**Calculated values of lattice parameter a, density and band gap, crystals of space group P3m1 that contain nitrogen**

The table lists the lattice parameter a, density and band gap of 9 crystals of space group P3m1 that contain nitrogen, calculated with PBEsol in GPAW.

| crystal | a (Å) | density (g/cm³) | band gap (eV) |
|---|---|---|---|
| GaBPN | 3.1996 | 4.4 | 0.388 |
| NbVN2 | 3.0728 | 6.1 | 0.000 |
| YInN2 | 3.6904 | 5.8 | 0.588 |
| LuCuNCl | 3.5638 | 7.2 | 1.484 |
| Ta2Nb3VN6 | 2.9027 | 10.4 | 0.000 |
| VRuCN | 2.8007 | 8.1 | 0.000 |
| AlGa5N6 | 3.2049 | 5.5 | 1.817 |
| Ti2Nb3WN6 | 3.0056 | 8.9 | 0.000 |
| Al3BN4 | 2.9992 | 3.2 | 4.263 |

Averaged over the 3 crystals that contain niobium, the band gap is 0.000 eV. For the rest of the table the mean is 1.423 eV. In general, a higher density goes with a smaller band gap in this table. One exception is LuCuNCl compared with GaBPN. Its density of 7.2 g/cm³ exceeds the 4.4 g/cm³ of GaBPN, while its band gap of 1.484 eV is larger than the 0.388 eV of GaBPN.